**Point defects in crystals that contain magnesium: density of states near the Fermi level and defect formation energy**

Listed here are 7 point defects in crystals that contain magnesium together with their density of states near the Fermi level and defect formation energy, each calculated with PBEsol in SIESTA 5.4.2.

| crystal | crystal structure | defect | DOS within 0.4 eV of the Fermi level (states/eV per atom) | defect formation energy (eV) |
|---|---|---|---|---|
| Mg5In | P-62m | Mg vacancy (next to 2 In and 10 Mg), cell of 35 atoms | 0.358 | 0.720 |
| Mg6AgAu | P4/mmm | Ag vacancy, cell of 31 atoms | 0.334 | 1.275 |
| Mg | fcc | O interstitial, cell of 28 atoms | 0.467 | −4.391 |
| Mg3Cu2As2Te | P4/mmm | Te vacancy, cell of 31 atoms | 0.306 | 1.937 |
| MgCuSb | I-4m2 | Sb vacancy, −1.5% biaxial strain in the (001) plane, cell of 23 atoms | 0.164 | 2.774 |
| MgCdAg2 | Heusler | Ag vacancy, cell of 31 atoms | 0.289 | 0.895 |
| MgTl | CsCl type | Mg vacancy, cell of 31 atoms | 0.393 | 0.256 |

The Sb vacancy in MgCuSb shows the highest defect formation energy, 2.774 eV, whereas the O interstitial in Mg shows the lowest, −4.391 eV. There is a general tendency for the defect formation energy to be lower in crystals whose density of states near the Fermi level is higher. The Ag vacancy in Mg6AgAu and the Ag vacancy in MgCdAg2 run against this tendency. The Ag vacancy in Mg6AgAu has the higher density of states near the Fermi level of the two (0.334 states/eV per atom against 0.289 states/eV per atom), yet its defect formation energy is higher (1.275 eV against 0.895 eV).

The defects are neutral, and their energies refer to atoms exchanged with the pure elements.